# Calculated band gap, surface energy and work function of films that contain magnesium

The table lists the band gap, surface energy and work function of 15 films that contain magnesium, calculated with PBE in the unnamed code.

| crystal | crystal structure | film | band gap (eV) | surface energy (J/m²) | work function (eV) |
|---|---|---|---|---|---|
| MgIn3(100) | I4/mmm | 6.9 Å | 0.0 | 0.45 | 3.975 |
| MgAl(11-20) | R-3m | 9.2 Å | 0.0 | 0.70 | 3.537 |
| Mg3ZnIn2(010) | P-62m | 9.9 Å | 0.0 | 0.54 | 3.633 |
| MgIn5(10-10) | P-62m | 20.2 Å | 0.0 | 0.35 | 3.879 |
| Mg2Sn2As3(11-20) | R3m | 6.1 Å | 0.0 | 0.46 | 4.260 |
| Li2Mg(100) | Cmcm | 4.9 Å | 0.0 | 0.48 | 2.757 |
| La6MgIn(010) | Cm | 9.4 Å | 0.0 | 0.78 | 2.792 |
| MgTiTlAg(110) | F-43m | 9.6 Å | 0.0 | 0.80 | 4.092 |
| Mg2ZnAg(110) | Heusler | 11.7 Å | 0.0 | 0.73 | 3.998 |
| LaMg(110) | CsCl type | 16.8 Å | 0.0 | 0.80 | 3.194 |
| Mg2ZnCdO4(010) | Amm2 | 4.0 Å | 0.0 | 2.82 | 4.777 |
| Li2MgZnAg4(10-10) | R-3m | 5.3 Å | 0.0 | 0.80 | 3.766 |
| MgPb(10-10) | R-3m | 9.3 Å | 0.0 | 0.46 | 3.682 |
| Mg2PdPt(010) | C2/m | 7.5 Å | 0.0 | 1.07 | 3.701 |
| MgZn2CdO4(010) | Amm2 | 8.0 Å | 0.0 | 1.78 | 4.991 |

The highest surface energy in the table is that of Mg2ZnCdO4(010), 2.82 J/m², and the lowest is that of MgIn5(10-10), 0.35 J/m². The values show no clear connection between work function and surface energy. The 5 crystals that contain zinc have a mean surface energy of 1.33 J/m². For the others, the mean is 0.64 J/m².